### Effective electron mass, mean nearest-neighbour distance and ionisation energy of single layers

Here we compare effective electron mass, mean nearest-neighbour distance and ionisation energy for 6 single layers. The values come from calculations with PBE, run in Quantum ESPRESSO.

| crystal | electron mass (mₑ) | mean nearest-neighbour distance (Å) | ionisation energy (eV) |
|---|---|---|---|
| PbO | 0.45 | 2.35 | 4.519 |
| Bi2Se3 | 0.11 | 2.92 | 5.995 |
| SnPS3 | 0.65 | 2.23 | 5.801 |
| CdI2 | 0.50 | 3.04 | 6.411 |
| GaInS2 | 0.24 | 2.40 | 6.318 |
| ZrSnS4 | 0.39 | 2.57 | 6.597 |

As a rule, a higher ionisation energy goes with a larger mean nearest-neighbour distance. Some crystals may not follow it. One exception is SnPS3 compared with PbO. The ionisation energy of SnPS3 is higher (5.801 eV against 4.519 eV). Its mean nearest-neighbour distance, 2.23 Å, is still smaller than the 2.35 Å of PbO. Compare the two ends. ZrSnS4 shows the highest ionisation energy, 6.597 eV. PbO shows the lowest ionisation energy, 4.519 eV.